# Calculated substitution energy and maximum gap near the Fermi level for aluminium-doped crystals

Here are 8 aluminium-doped crystals. For each I give the substitution energy and maximum gap near the Fermi level as I calculated them at the PBEsol level with VASP.

```
crystal	crystal structure	defect	substitution energy (eV)	max. gap near the Fermi level (eV)
ZrHfGe2O8	I-4m2	Al-doped, cell of 36 atoms	-0.73	4.2
SnSiO4	C222_1	Al-doped, cell of 24 atoms	-1.94	3.0
SiGe2	C2/m	Al-doped, +0.5% biaxial strain in the (001) plane, cell of 36 atoms	0.35	0.4
Si3SnO8	Pmmm	Al-doped, cell of 36 atoms	1.01	3.1
YZnGaO4	R3m	Al-doped, cell of 28 atoms	-2.32	2.1
ZnSiAsP	Cc	Al-doped, cell of 32 atoms	0.17	1.0
Hf2GeO6	C222	Al-doped, cell of 36 atoms	-0.67	4.2
MgZn2O3	Cm	Al-doped, cell of 36 atoms	-2.71	1.5
```

As far as I can tell, knowing the substitution energy of a crystal in this set tells you little about its maximum gap near the Fermi level. I averaged the substitution energy separately: −0.10 eV for the 4 crystals that contain silicon, and −1.61 eV for the rest. I get the highest substitution energy for Al-doped Si3SnO8 (1.01 eV) and the lowest substitution energy for Al-doped MgZn2O3 (−2.71 eV). For the defect energies, atoms are exchanged with the pure elements, and the defects carry no charge.